**Table of Young's modulus, elastic constant C13, Drude plasma energy and elastic constant C12: crystals of space group P4/mmm**

Here are the Young's modulus, elastic constant C13, Drude plasma energy and elastic constant C12 of 14 crystals of space group P4/mmm. None of these values is taken from experiment: each comes from my own PBEsol calculation in VASP.

| crystal | Young's modulus (GPa) | C13 (GPa) | Drude plasma energy (eV) | C12 (GPa) |
|---|---|---|---|---|
| Ta2NbMo3 | 241.9 | 158.53 | 7.9 | 156.6 |
| TaVW2 | 225.6 | 195.71 | 7.8 | 222.1 |
| NiRu | 344.2 | 228.88 | 7.5 | 213.2 |
| NbCoRu2 | 347.6 | 234.30 | 6.7 | 221.6 |
| HgPd | 104.9 | 137.17 | 6.6 | 113.3 |
| InNiAu2 | 95.8 | 141.11 | 5.9 | 136.3 |
| NiAg | 144.6 | 142.30 | 5.7 | 101.0 |
| AlRh2W | 376.0 | 189.74 | 5.3 | 109.1 |
| TaAl2Rh | 201.2 | 141.18 | 5.3 | 155.8 |
| Al3RhIr2 | 304.9 | 170.87 | 4.2 | 166.8 |
| Ta3In | 207.8 | 126.84 | 3.8 | 152.4 |
| VWSi4 | 411.4 | 96.85 | 3.5 | 155.6 |
| Y3Zn2Au | 93.2 | 55.44 | 3.4 | 59.2 |
| WMoSi2Ge2 | 399.3 | 95.82 | 2.6 | 121.4 |

The Drude plasma energy is highest for Ta2NbMo3, with 7.9 eV, and lowest for WMoSi2Ge2, with 2.6 eV. Crystals with a higher elastic constant C13 mostly have a higher Drude plasma energy as well. Not every pair follows this. For Al3RhIr2 the elastic constant C13 is 170.87 GPa and for HgPd it is 137.17 GPa, so Al3RhIr2 has the higher elastic constant C13, yet the Drude plasma energy of Al3RhIr2, 4.2 eV, is lower than that of HgPd, 6.6 eV.